Using UPET at the PET-OMat-S level, we have calculated the Debye temperature, Young's modulus, maximum zone-centre phonon frequency without LO shift and elastic constant C33 of 10 crystals of space group P3m1. The results are collected in the table below.

<table>
<tr><th>crystal</th><th>elastic Debye temperature (K)</th><th>Young's modulus (GPa)</th><th>max. phonon at Γ, no LO shift (cm⁻¹)</th><th>C33 (GPa)</th></tr>
<tr><td>VWN2</td><td>702</td><td>573.25</td><td>627.40</td><td>781.9</td></tr>
<tr><td>TiTaCo9W</td><td>481</td><td>307.21</td><td>279.25</td><td>439.6</td></tr>
<tr><td>CoCuPt</td><td>345</td><td>209.99</td><td>252.75</td><td>303.0</td></tr>
<tr><td>Mg3HgS4</td><td>266</td><td>49.31</td><td>369.91</td><td>80.4</td></tr>
<tr><td>CoCuSnBi</td><td>236</td><td>91.63</td><td>210.93</td><td>130.3</td></tr>
<tr><td>InCuAgPd</td><td>207</td><td>66.00</td><td>200.55</td><td>163.5</td></tr>
<tr><td>CdHgS2</td><td>187</td><td>44.48</td><td>274.02</td><td>85.2</td></tr>
<tr><td>In2NiAgAu</td><td>172</td><td>53.34</td><td>192.10</td><td>151.9</td></tr>
<tr><td>In4Au3Sn2</td><td>147</td><td>41.87</td><td>125.25</td><td>65.6</td></tr>
<tr><td>Hg3TeSe2</td><td>141</td><td>36.31</td><td>157.53</td><td>64.9</td></tr>
</table>

A higher Young's modulus is, for the most part, accompanied by a higher elastic constant C33. Mg3HgS4 and CdHgS2 run counter to this tendency. The Young's modulus of Mg3HgS4 (49.31 GPa) exceeds that of CdHgS2 (44.48 GPa), whereas the elastic constant C33 of Mg3HgS4 (80.4 GPa) is lower than that of CdHgS2 (85.2 GPa).

Among the 3 crystals that contain mercury, the mean elastic constant C33 is 76.8 GPa. The remaining crystals have a mean of 290.8 GPa. Across the table, the elastic constant C33 spans from 64.9 GPa in Hg3TeSe2 up to 781.9 GPa in VWN2.